Calculated change in volume per atom and distance to the site's neighbours of point defects in crystals that contain zirconium

Below are the change in volume per atom and distance to the site's neighbours of 16 point defects in crystals that contain zirconium. All values come from calculations with CHGNet 0.3.0 in the chgnet package.

```
crystal     crystal structure                                            defect  change in volume (%)  mean distance to neighbours (Å)
ZrSi                     Pnma  25% Nb, −0.75% biaxial strain in the (010) plane                -2.838                            2.728
Zr2CS                P6_3/mmc                                           12.5% N                -2.425                            2.511
ZrMnF6                  Fm-3m                        In-doped, cell of 32 atoms                -1.863                            2.104
BaSrZrTiO6              F-43m                        Fe-doped, cell of 40 atoms                -1.777                            2.072
MgZrCu2C2              P4/mmm                                           12.5% N                -0.682                            1.956
Zr2HfN3                 P-3m1                                           16.7% O                -0.350                            2.350
ZrHfO4                 I4_1/a                                           6.25% N                -0.034                            2.132
ZrHf2TiO8                  Pm                                           6.25% N                 0.483                            2.433
ZrHfTiN3                 Imm2                         F-doped, cell of 30 atoms                 0.595                            2.356
Zr2AlC               P6_3/mmc                                           12.5% B                 0.608                            2.363
Ba2ZrTiO6                P4mm                                           16.7% N                 1.288                            2.127
ZrAlB4                   Pmmm     25% Cd, +1% biaxial strain in the (001) plane                 1.619                            2.538
Zr3HfO8                  Pmm2                         Y-doped, cell of 24 atoms                 2.404                            2.287
ZrO2                 P4_2/nmc                                          12.5% Ag                 2.854                            2.088
ZrHfCN                    R3m                                            25% Bi                 3.074                            2.453
ZrHf3O8                 P-4m2                                          16.7% Bi                 4.143                            2.225
```

No crystal in the table has a change in volume per atom above that of ZrHf3O8 with 16.7% Bi, which is 4.143 %, and none has one below that of ZrSi with 25% Nb, which is -2.838 %. Sorting the crystals by distance to the site's neighbours leaves the change in volume per atom without any clear order, so the two appear unrelated in this set. The 7 crystals that contain hafnium have a mean change in volume per atom of 1.474 %. For the others, the mean is -0.357 %.